## Computed band gap and formation energy for a set of crystals that contain barium

For 14 crystals that contain barium, we report the band gap and formation energy as obtained from calculations with PBE, run in Quantum ESPRESSO. No calculation is needed for the mean atomic mass, which is obtained from the composition given by the formula.

```
crystal	structure	band gap (eV)	formation energy (eV/atom)	mean atomic mass (u)
BaTiAl2O6	R32	1.625	-2.645	33.5
BaCaTi2O6	Imm2	2.522	-3.082	36.9
Ba2LaTi3O8	P4/mmm	0.000	-3.035	48.9
Ba2ScNbO6	Amm2	1.716	-3.074	50.9
Ba2SrZr3O9	Amm2	3.237	-3.276	52.0
BaSrRu2O6	Imm2	0.000	-1.752	52.3
Ba2ZrNbO6	P4/mmm	0.000	-3.048	55.5
Ba2Zr2N3F3	P-4m2	1.759	-2.262	55.6
Ba2Ru2N3F3	Fmm2	0.000	-1.362	57.6
BaSrTa2O6	P4/mmm	0.000	-2.845	68.3
BaCaHg2O4	P4/mmm	0.000	-1.356	80.3
Ba2MgBr6	P-3m1	2.665	-1.965	86.5
Ba2CaPbO	P4/mmm	0.000	-1.375	107.6
Ba2SI2	Ibam	2.766	-1.957	112.1
```

- The formation energy ranges from -3.276 eV/atom for Ba2SrZr3O9 up to -1.356 eV/atom for BaCaHg2O4.
- A higher mean atomic mass mostly goes together with a higher formation energy in this set, with some exceptions.
- Set against BaTiAl2O6, Ba2SrZr3O9 breaks the pattern: with 52.0 u its mean atomic mass is higher than the 33.5 u of BaTiAl2O6, but with -3.276 eV/atom its formation energy is lower than the -2.645 eV/atom of BaTiAl2O6.